### Comparison of crystals of space group P3m1 by calculated transverse speed of sound, minimum optical phonon frequency and elastic constant C44

Listed below are the transverse speed of sound, minimum optical phonon frequency and elastic constant C44 of 15 crystals of space group P3m1, as calculated with Stillinger-Weber in LAMMPS 22 Jul 2025.

```
crystal       transverse speed of sound (km/s)  min. optical phonon at Γ (cm⁻¹)  C44 (GPa)
Cd5HgSe4S2                               2.311                             32.6         29
Cd6TeSe4S                                2.275                             32.7         28
Cd3TeSeS                                 2.222                             54.3         26
Cd3Hg3TeS5                               2.069                             29.4         25
Cd4Hg2Se5S                               2.067                             28.9         25
Zn6CdHgS8                                2.459                             27.7         24
ZnHg2S3                                  2.019                             47.8         23
Zn2Cd2Te3Se                              1.979                             41.2         22
Zn3Cd3Te5S                               1.972                             26.4         19
Hg6Se5S                                  1.549                             22.4         18
ZnCd7Te8                                 1.845                             18.5         18
Cd5HgTe6                                 1.743                             23.3         17
Cd3Hg3Te4Se2                             1.655                             22.4         17
CdHg2Te2S                                1.597                             35.3         17
CdHg2Te2Se                               1.539                             36.7         16
```

The highest elastic constant C44 in the table is found for Cd5HgSe4S2 (29 GPa), and the lowest elastic constant C44 for CdHg2Te2Se (16 GPa). A broad positive relation between transverse speed of sound and elastic constant C44 is seen: the crystals with a higher transverse speed of sound mostly show a higher elastic constant C44. An exception to this tendency is provided by Zn6CdHgS8 and Cd3TeSeS: Zn6CdHgS8 has the higher transverse speed of sound of the two (2.459 km/s against 2.222 km/s), yet its elastic constant C44 (24 GPa) is lower than that of Cd3TeSeS (26 GPa). Averaged over the 10 crystals that contain sulfur, the elastic constant C44 is 23 GPa. For the other crystals, the average is 18 GPa. It should be kept in mind that such calculations do not establish whether each of these crystals can be synthesized. Some are known only as computed structures.